The table below lists the calculated maximum atomic spin moment and maximum gap near the Fermi level of 14 point defects in crystals that contain calcium. All values were obtained with PBE in CP2K 2026.2. The calculations start from structures that had already been relaxed with PBEsol.

| crystal | crystal structure | defect | max. spin moment of an atom (μB) | max. gap near the Fermi level (eV) |
|---|---|---|---|---|
| Ca2Ti2MnO8 | C2/m | F interstitial, cell of 27 atoms | 2.6 | 1.6 |
| Ca6MnN5 | P6_3/mcm | F interstitial, cell of 25 atoms | 1.8 | 0.9 |
| CaF2 | fluorite | O interstitial, cell of 49 atoms | 1.6 | 5.0 |
| CaPbF4 | R-3m | Sb-doped, −1% biaxial strain in the (0001) plane, cell of 24 atoms | 1.0 | 3.1 |
| Sr2CaTeO6 | P2_1/c | 4.17% N | 0.9 | 2.0 |
| CaV2O6 | C2/m | H interstitial, cell of 28 atoms | 0.8 | 2.5 |
| CaMg4O5 | R-3m | 6.67% P | 0.7 | 2.6 |
| Ca2NCl | R-3m | Ge-doped, cell of 28 atoms | 0.7 | 1.3 |
| CaY2Te2Se2 | P2/m | As-doped, cell of 28 atoms | 0.6 | 0.3 |
| CaMgS2 | R-3m | Ga-doped, cell of 28 atoms | 0.4 | 1.5 |
| CaCO3 | R-3c | 25% Al | 0.4 | 4.0 |
| CaIn2O4 | spinel | Ag-doped, cell of 28 atoms | 0.3 | 1.2 |
| CaMgO2 | R-3m | Mg vacancy, cell of 27 atoms | 0.3 | 4.7 |
| Ca3SiO | Imma | Si vacancy, cell of 29 atoms | 0.0 | 0.6 |

The data give no clear sign that the maximum atomic spin moment depends on the maximum gap near the Fermi level in this set. Among these crystals, the O interstitial in CaF2 has the largest maximum gap near the Fermi level at 5.0 eV, while As-doped CaY2Te2Se2 has the smallest at 0.3 eV.